Calculated mean nearest-neighbour distance and band gap for crystals of space group Cm that contain oxygen

Each row is one of 9 crystals of space group Cm that contain oxygen, with its calculated mean nearest-neighbour distance and band gap. The method was PBEsol, and the program was CP2K.

| crystal | mean nearest-neighbour distance (Å) | band gap (eV) |
|---|---|---|
| Ta3NbN4O4 | 1.93 | 2.080 |
| TiSiN2O | 1.73 | 2.071 |
| CsPTeH2O3 | 1.61 | 2.505 |
| KPH2SeO3 | 1.54 | 3.741 |
| KPTeH2O3 | 1.57 | 2.781 |
| RbPTeH2O3 | 1.59 | 2.663 |
| HfGa2MoO8 | 1.88 | 1.639 |
| Nb2B2SO7 | 1.61 | 1.026 |
| ScIn3O6 | 2.08 | 1.488 |

Where the mean nearest-neighbour distance is larger, the band gap is mostly smaller. One exception is Ta3NbN4O4. Its mean nearest-neighbour distance is larger than that of Nb2B2SO7, 1.93 Å against 1.61 Å. Yet its band gap is larger, 2.080 eV against 1.026 eV. In mean nearest-neighbour distance, RbPTeH2O3 and Nb2B2SO7 are close, at 1.59 Å and 1.61 Å. In band gap they are far apart, at 2.663 eV and 1.026 eV. The band gap ranges from 1.026 eV for Nb2B2SO7 to 3.741 eV for KPH2SeO3.